**Mean nearest-neighbour distance and surface energy for a set of films that contain carbon**

The table below lists the mean nearest-neighbour distance and surface energy of 9 films that contain carbon, all calculated with PET-OMat-S in UPET 0.3.1.

| crystal | crystal structure | film | mean nearest-neighbour distance (Å) | surface energy (J/m²) |
|---|---|---|---|---|
| Ta2NbC3(001) | Immm | 4.8 Å | 2.191 | 3.066 |
| HfTaNbC3(110) | I4mm | 9.0 Å | 2.190 | 1.280 |
| TiWCN(11-20) | P3m1 | 7.3 Å | 2.075 | 2.921 |
| Ti8CN3(100) | Cmmm | 10.4 Å | 2.063 | 2.128 |
| VW2CN2(010) | Amm2 | 4.3 Å | 2.057 | 2.698 |
| Si3GeC2(110) | C222_1 | 9.1 Å | 2.019 | 1.309 |
| MoGeC2(11-20) | P3m1 | 8.0 Å | 1.952 | 1.710 |
| Pd2BC2(110) | I4/mmm | 6.1 Å | 1.710 | 0.823 |
| CO2(100) | P4_12_12 | 8.2 Å | 1.315 | -0.678 |

With 3.066 J/m², Ta2NbC3(001) shows the highest surface energy of the set, whereas CO2(100), at -0.678 J/m², shows the lowest surface energy. In most cases, a crystal with a higher surface energy also has a larger mean nearest-neighbour distance.

Against this trend, VW2CN2(010) has a higher surface energy than HfTaNbC3(110) (2.698 J/m² and 1.280 J/m²), but a mean nearest-neighbour distance that is smaller, 2.057 Å as opposed to 2.190 Å. Taken on their own, the 3 crystals that contain nitrogen give a mean surface energy of 2.582 J/m², against 1.252 J/m² for the rest.